Computed band gaps across a set of crystals of space group Fm-3m

Listed here are 9 crystals of space group Fm-3m together with their band gaps, which were obtained from mBJ calculations in VASP 6.6.1. Before these calculations, the structures had been relaxed with PBEsol. The mean atomic mass is not a calculated result but follows directly from the chemical formula. From calculations of this kind alone, it is not clear that all of these crystals can be made, and some exist only on paper.

| crystal | band gap (eV) | mean atomic mass (u) |
|---|---|---|
| KLaHf2O6 | 2.6 | 63.1 |
| Cs2NaFeF6 | 3.7 | 45.9 |
| KLaZr2O6 | 2.4 | 45.6 |
| Rb2PtI6 | 0.8 | 125.3 |
| Ca6HfO8 | 5.8 | 36.5 |
| TiSiPb2O6 | 2.1 | 58.6 |
| Sr2ZrTiO6 | 3.5 | 41.0 |
| Mg2ZrSnO6 | 3.2 | 35.5 |
| KLaTi2O6 | 2.8 | 37.0 |

- Moving to entries with a higher mean atomic mass, one usually finds that the band gap is smaller.
- Compared with KLaTi2O6, Cs2NaFeF6 has a higher mean atomic mass (45.9 u vs. 37.0 u) and still a larger band gap (3.7 eV vs. 2.8 eV), contrary to the trend.
- Of all entries, Rb2PtI6 has the smallest band gap at 0.8 eV, whereas Ca6HfO8 reaches 5.8 eV, the largest band gap listed.